This table contains density of states near the Fermi level and distance to the site's neighbours of 13 point defects in crystals that contain oxygen, computed at the PBEsol level with Quantum ESPRESSO 7.5.

```
crystal,crystal structure,defect,DOS within 0.4 eV of the Fermi level (states/eV per atom),mean distance to neighbours (Å)
Sr2TiNbO6,I4/m,12.5% Y,0.25,2.71
Sr2CuO3,Immm,10% Y,0.17,2.39
CdO,rock salt,25% In,0.12,2.36
ZrTiNO,R3m,14.3% Nb,0.39,2.25
Cu2GeO4,I4_1/amd,"Sb-doped, cell of 28 atoms",0.48,2.20
ScMnO3,P6_3cm,"Zr-doped, cell of 30 atoms",0.21,2.15
Ba2TaSnO6,P4/mmm,8.33% H,0.14,2.14
KLaTa2O6,Fm-3m,8.33% F,0.27,2.13
BaMoO3,Cmmm,"25% Sc, +2% biaxial strain in the (110) plane",0.28,2.09
KNb4O5F,P4/mmm,"C-doped, cell of 33 atoms",0.33,2.05
Ti3NbO8,Cmmm,6.25% N,0.40,1.93
CdCuO2,P3m1,12.5% Fe,0.54,1.90
Ba2YCu3O7,Pmmm,14.3% N,0.54,1.90
```

Crystals with a larger distance to the site's neighbours mostly have a lower density of states near the Fermi level. One exception is given by Sb-doped Cu2GeO4 and BaMoO3 with 25% Sc, with values of distance to the site's neighbours of 2.20 Å and 2.09 Å and values of density of states near the Fermi level of 0.48 states/eV per atom and 0.28 states/eV per atom. Here the crystal with the larger distance to the site's neighbours, Sb-doped Cu2GeO4, has the higher density of states near the Fermi level. Another exception is found for Sr2TiNbO6 with 12.5% Y and Ba2TaSnO6 with 8.33% H. Although Sr2TiNbO6 with 12.5% Y has the larger distance to the site's neighbours (2.71 Å against 2.14 Å), its density of states near the Fermi level of 0.25 states/eV per atom is higher than that of Ba2TaSnO6 with 8.33% H (0.14 states/eV per atom). The mean density of states near the Fermi level is 0.43 states/eV per atom for the 4 crystals that contain copper and 0.27 states/eV per atom for all others.